Density of states near the Fermi level, density and volume per atom of crystals of three elements

The following table gives calculated density of states near the Fermi level, density and volume per atom for 9 crystals of three elements. The calculations used rev-vdW-DF2 and were carried out in Quantum ESPRESSO.

| crystal | structure | DOS within 0.2 eV of the Fermi level (states/eV per atom) | density (g/cm³) | volume per atom (Å³) |
|---|---|---|---|---|
| Bi2Sb2O3 | R-3m | 0.150 | 8.100 | 20.779 |
| Li2MgIn | Heusler | 0.311 | 3.401 | 18.676 |
| ZrWTe4 | P2/m | 0.659 | 8.002 | 27.166 |
| SiSnC2 | R3m | 0.101 | 5.149 | 13.771 |
| TlAuH4 | Cmmm | 0.083 | 8.426 | 13.316 |
| Ti2Te2C | I4/mmm | 0.790 | 5.390 | 22.361 |
| InCuSn | I4mm | 0.450 | 7.875 | 20.880 |
| In2CuAg | P4mm | 0.370 | 8.452 | 19.698 |
| Cd4Se3S | P4/mmm | 0.264 | 6.697 | 22.277 |

In most rows, a larger volume per atom is paired with a higher density of states near the Fermi level. Treat this as a tendency, not a rule. When Bi2Sb2O3 and Li2MgIn are compared, the tendency is reversed: Bi2Sb2O3 has the larger volume per atom, 20.779 Å³ against 18.676 Å³, yet its density of states near the Fermi level is lower, 0.150 states/eV per atom against 0.311 states/eV per atom. The highest density of states near the Fermi level in the table belongs to Ti2Te2C, and the lowest density of states near the Fermi level belongs to TlAuH4.